Here we collect 6 crystals of space group P2_1/m together with their lattice parameter b, lattice parameter a and transverse speed of sound. Every value was calculated with EAM, using LAMMPS 22 Jul 2025.

```
crystal     b (Å)  a (Å)  transverse speed of sound (km/s)
Co2NiPd      2.61   5.20                              2.38
Co5AgPd      2.63   4.57                              2.43
Co2PdPt      2.65   5.30                              2.12
CoNiPd2Pt2   2.69   5.43                              2.08
CuAg         2.80   6.87                              1.87
Ti4CoNiCu2   3.05   6.11                              2.40
```

The transverse speed of sound is highest for Co5AgPd, at 2.43 km/s, and lowest for CuAg, at 1.87 km/s. The lattice parameter a and the transverse speed of sound tend to move in opposite directions: crystals with a larger lattice parameter a usually have a lower transverse speed of sound. Ti4CoNiCu2 and Co2PdPt go against the tendency. Although the lattice parameter a of Ti4CoNiCu2 is larger (6.11 Å versus 5.30 Å), its transverse speed of sound is higher than that of Co2PdPt (2.40 km/s versus 2.12 km/s).